**Point defects in crystals that contain tin: density of states near the Fermi level and change in volume per atom**

For 6 point defects in crystals that contain tin, the density of states near the Fermi level and change in volume per atom were calculated with rSCAN, using GPAW 26.7.0, and are listed in the table.

\begin{tabular}{lrrrr}
\hline
crystal & crystal structure & defect & DOS within 0.4 eV of the Fermi level (states/eV per atom) & change in volume (\%) \\
\hline
Sn & diamond & 12.5\% Al & 0.372 & -4.089 \\
IrSn2 & fluorite & 12.5\% Ge & 0.424 & -2.390 \\
SnPbTe2 & Pmma & 25\% In & 0.185 & -1.746 \\
GeSn & zinc blende & 25\% In & 0.303 & -0.026 \\
CuAu2Sn3 & P-3m1 & 16.7\% Sb & 0.364 & 0.784 \\
Si2GeSnC2 & I-4m2 & Bi-doped, cell of 30 atoms & 0.122 & 1.442 \\
\hline
\end{tabular}

In most cases, a crystal whose change in volume per atom is larger has a lower density of states near the Fermi level. The trend does not hold for CuAu2Sn3 with 16.7% Sb and SnPbTe2 with 25% In. Although CuAu2Sn3 with 16.7% Sb has a larger change in volume per atom (0.784 % versus -1.746 %), its density of states near the Fermi level is higher, at 0.364 states/eV per atom compared with 0.185 states/eV per atom. The density of states near the Fermi level ranges from 0.122 states/eV per atom for Bi-doped Si2GeSnC2 to 0.424 states/eV per atom for IrSn2 with 12.5% Ge.